Data set: band gap and maximum atomic spin moment of crystals that contain manganese

This data set lists the band gap and maximum atomic spin moment of 7 crystals that contain manganese, all calculated with PBEsol+U in SIESTA 5.4.2. The crystal structures used here had already been relaxed with r2SCAN before these calculations were run.

<table>
<tr><th>crystal</th><th>structure</th><th>band gap (eV)</th><th>max. spin moment of an atom (μB)</th></tr>
<tr><td>MnSO4</td><td>Cmcm</td><td>3.70</td><td>4.70</td></tr>
<tr><td>MnSnO3</td><td>R-3</td><td>1.16</td><td>4.60</td></tr>
<tr><td>CaMnSbF</td><td>P4/nmm</td><td>0.78</td><td>4.30</td></tr>
<tr><td>MnCuO2</td><td>P-1</td><td>1.04</td><td>3.80</td></tr>
<tr><td>Ba3Mn2O8</td><td>R-3m</td><td>1.64</td><td>1.87</td></tr>
<tr><td>Sr3Mn2O8</td><td>R-3m</td><td>1.58</td><td>1.87</td></tr>
<tr><td>Ca3Mn2O8</td><td>R-3m</td><td>1.43</td><td>1.86</td></tr>
</table>

The maximum atomic spin moment ranges from 1.86 μB for Ca3Mn2O8 up to 4.70 μB for MnSO4. In this table, the band gap and the maximum atomic spin moment show no clear relation to each other.